For 10 point defects in crystals that contain oxygen, maximum shift of a host atom and outward shift of the neighbours were calculated with MACE-MPA-0 in MACE, and the table gives the results.

```json
[
  {"crystal": "ZrWBi2O8", "crystal structure": "C2", "defect": "Bi vacancy (site 2 of 2), cell of 23 atoms", "max. shift of a host atom (Å)": 0.7, "mean outward shift of neighbours (Å)": 0.228},
  {"crystal": "LiScO2", "crystal structure": "I4_1/amd", "defect": "O vacancy, cell of 31 atoms", "max. shift of a host atom (Å)": 0.2, "mean outward shift of neighbours (Å)": 0.098},
  {"crystal": "Li2ZrTeO6", "crystal structure": "R3", "defect": "Zr-on-Te antisite, cell of 40 atoms", "max. shift of a host atom (Å)": 0.2, "mean outward shift of neighbours (Å)": 0.141},
  {"crystal": "CuO", "crystal structure": "P4_2/mmc", "defect": "O vacancy, cell of 31 atoms", "max. shift of a host atom (Å)": 0.2, "mean outward shift of neighbours (Å)": -0.154},
  {"crystal": "LaYP2O8", "crystal structure": "I-4m2", "defect": "O vacancy (site 1 of 2), cell of 35 atoms", "max. shift of a host atom (Å)": 0.2, "mean outward shift of neighbours (Å)": -0.128},
  {"crystal": "Mn3Cd2O8", "crystal structure": "P6_3mc", "defect": "Cd vacancy (6-fold site), cell of 25 atoms", "max. shift of a host atom (Å)": 0.1, "mean outward shift of neighbours (Å)": 0.084},
  {"crystal": "TiWBi2O8", "crystal structure": "C2", "defect": "Bi vacancy (site 1 of 2), cell of 23 atoms", "max. shift of a host atom (Å)": 0.3, "mean outward shift of neighbours (Å)": 0.152},
  {"crystal": "GaInO3", "crystal structure": "R32", "defect": "In-on-Ga antisite, cell of 40 atoms", "max. shift of a host atom (Å)": 0.2, "mean outward shift of neighbours (Å)": 0.116},
  {"crystal": "ZrHfNb2O8", "crystal structure": "P422", "defect": "Nb vacancy, cell of 23 atoms", "max. shift of a host atom (Å)": 0.6, "mean outward shift of neighbours (Å)": 0.558},
  {"crystal": "SiGeO4", "crystal structure": "P2/c", "defect": "Ge vacancy, cell of 23 atoms", "max. shift of a host atom (Å)": 0.1, "mean outward shift of neighbours (Å)": 0.076}
]
```

Outward shift of the neighbours and maximum shift of a host atom tend to rise together in this table. An exception is the Cd vacancy in Mn3Cd2O8. Its outward shift of the neighbours, 0.084 Å, is larger than that of the O vacancy in CuO, −0.154 Å, but its maximum shift of a host atom, 0.1 Å, is smaller than the 0.2 Å of the O vacancy in CuO.

The 3 crystals that contain zirconium have a mean outward shift of the neighbours of 0.309 Å, the others one of 0.035 Å. At the ends of the outward shift of the neighbours range stand the O vacancy in CuO, with −0.154 Å, and the Nb vacancy in ZrHfNb2O8, with 0.558 Å.